Computed change in volume per atom and distance to the site's neighbours of point defects in crystals that contain aluminium

The change in volume per atom and distance to the site's neighbours shown here were obtained from PBEsol calculations in GPAW for 17 point defects in crystals that contain aluminium.

| crystal | crystal structure | defect | change in volume (%) | mean distance to neighbours (Å) |
|---|---|---|---|---|
| Al2B3As5 | R3m | C-doped, cell of 30 atoms | -4.949 | 1.799 |
| AlIn5N6 | P3m1 | 20% Sn | 1.332 | 2.133 |
| GaAlAs2 | P3m1 | Be-doped, cell of 36 atoms | -1.623 | 2.279 |
| AlGa2As3 | P3m1 | Be-doped, cell of 36 atoms | -1.634 | 2.279 |
| AlP | I-4m2 | Zn-doped, −2% biaxial strain in the (001) plane, cell of 32 atoms | -0.080 | 2.337 |
| Al4Ga4SbAs7 | Pm | Zn-doped, cell of 32 atoms | -0.422 | 2.437 |
| AlBP2 | R3m | Hg-doped, cell of 28 atoms | 3.801 | 2.500 |
| CaAl2Si2 | P-3m1 | Ge-doped, cell of 30 atoms | 0.242 | 2.563 |
| Al2CoRu | I4/mmm | 25% Pt | 0.793 | 2.578 |
| AlGa4As5 | R3m | Hg-doped, cell of 30 atoms | 1.176 | 2.580 |
| AlBAs2 | Cm | Hg-doped, cell of 32 atoms | 3.430 | 2.588 |
| Al8CuPt3 | Cmmm | Pb-doped, cell of 24 atoms | 2.848 | 2.666 |
| AlAs | zinc blende | 25% Sn | 6.856 | 2.669 |
| Al4GaSb5 | Imm2 | 20% Te | 1.255 | 2.730 |
| Al4Ni3Pt | Cmmm | Pb-doped, cell of 32 atoms | 3.079 | 2.839 |
| Al | fcc | 1.85% Cd | 0.647 | 2.891 |
| Al5CuAg4 | P-6m2 | 25% Cd | 3.906 | 3.012 |

Of all the crystals in the table, Al5CuAg4 with 25% Cd had the largest distance to the site's neighbours (3.012 Å), and C-doped Al2B3As5 had the smallest distance to the site's neighbours (1.799 Å). When the crystals were compared, those with a larger distance to the site's neighbours mostly also had a larger change in volume per atom.

The trend was broken by Al with 1.85% Cd and Hg-doped AlBP2: although the distance to the site's neighbours of Al with 1.85% Cd (2.891 Å) was larger than that of Hg-doped AlBP2 (2.500 Å), its change in volume per atom (0.647 %) was smaller than that of Hg-doped AlBP2 (3.801 %). Splitting the table into the 3 crystals that contain boron and the rest gave a mean distance to the site's neighbours of 2.296 Å for the first group and 2.571 Å for the second.